Calculated with LDA in Quantum ESPRESSO 7.5: minimum direct gaps of 11 crystals of four elements. Geometries were taken from PBEsol relaxations done before these calculations. No calculation went into the mean atomic mass. It is taken from the formula.

```
crystal             minimum direct gap (eV)  mean atomic mass (u)
ScAlMgO4 (R3m)                          4.3                 22.89
Y2TaNbO8 (P2)                           3.8                 48.30
ZrHf2SnO8 (P1)                          3.3                 57.91
MgScGaO4 (Imma)                         3.3                 29.00
Ba2HfTiO6 (Amm2)                        3.0                 59.70
BaCaSb4O12 (P-31m)                      3.0                 47.58
Mg3ScGaO6 (R3m)                         2.7                 25.78
Mg2CrWO8 (Amm2)                         2.6                 34.37
SrTi2SnO6 (P4mm)                        2.1                 39.81
Sc2AlInN4 (Cm)                          1.5                 35.97
La3Ti2N3O4 (I-4m2)                      0.9                 51.54
```

The minimum direct gap ranges from 0.9 eV for La3Ti2N3O4 to 4.3 eV for ScAlMgO4. No clear link between mean atomic mass and minimum direct gap appears here.